This table contains calculated values of the effective electron mass, effective hole mass and minimum direct gap for 6 crystals of four elements. The calculations were made with r2SCAN in GPAW 26.7.0. The calculations were based on structures previously relaxed with PBE.

| crystal | structure | electron mass (mₑ) | hole mass (mₑ) | minimum direct gap (eV) |
|---|---|---|---|---|
| AlGaIn2N4 | Pm | 0.132 | 0.4 | 0.97 |
| NbSi2BiO8 | I-4m2 | 1.585 | 0.6 | 1.23 |
| YScGaN3 | P3m1 | 0.389 | 0.7 | 2.26 |
| Ba3Ti2SnO9 | P4/mmm | 0.709 | 1.2 | 2.35 |
| BaSrTi2O6 | P4mm | 0.676 | 1.3 | 2.80 |
| Si2Ge3SnN8 | Pm | 0.303 | 1.5 | 2.50 |

A minimum direct gap of 2.80 eV is calculated for BaSrTi2O6, the largest value in the table. The smallest, 0.97 eV, belongs to AlGaIn2N4. A tendency is seen for the effective hole mass to be larger in crystals whose minimum direct gap is larger. This does not hold for BaSrTi2O6 and Si2Ge3SnN8. The minimum direct gap of BaSrTi2O6 is larger, 2.80 eV against 2.50 eV, while its effective hole mass is smaller, 1.3 mₑ against 1.5 mₑ.